UPET 0.3.1 calculations at the PET-OMat-S level gave the volume per atom and density of the 8 crystals of space group P4/nmm listed here. The mean atomic mass is not a calculated result but follows from the formula.

\begin{tabular}{lrrr}
\hline
crystal & volume per atom (Å³) & density (g/cm³) & mean atomic mass (u) \\
\hline
CePt2Si2 & 17.8 & 10.94 & 117.3 \\
LaCu2Sn2 & 21.7 & 7.69 & 100.7 \\
Cu2Sb & 16.5 & 8.37 & 83.0 \\
LaNi2As2 & 17.2 & 7.83 & 81.2 \\
InCu2 & 16.0 & 8.38 & 80.6 \\
ScAuC2 & 13.4 & 8.23 & 66.5 \\
MnCuAs & 14.4 & 7.43 & 64.5 \\
VSiGe & 13.9 & 6.03 & 50.6 \\
\hline
\end{tabular}

The largest volume per atom belongs to LaCu2Sn2, the smallest to ScAuC2. Where the volume per atom is larger, the mean atomic mass is mostly higher as well. One exception: LaCu2Sn2 has a larger volume per atom than CePt2Si2 (21.7 Å³ against 17.8 Å³), while its mean atomic mass is lower (100.7 u against 117.3 u).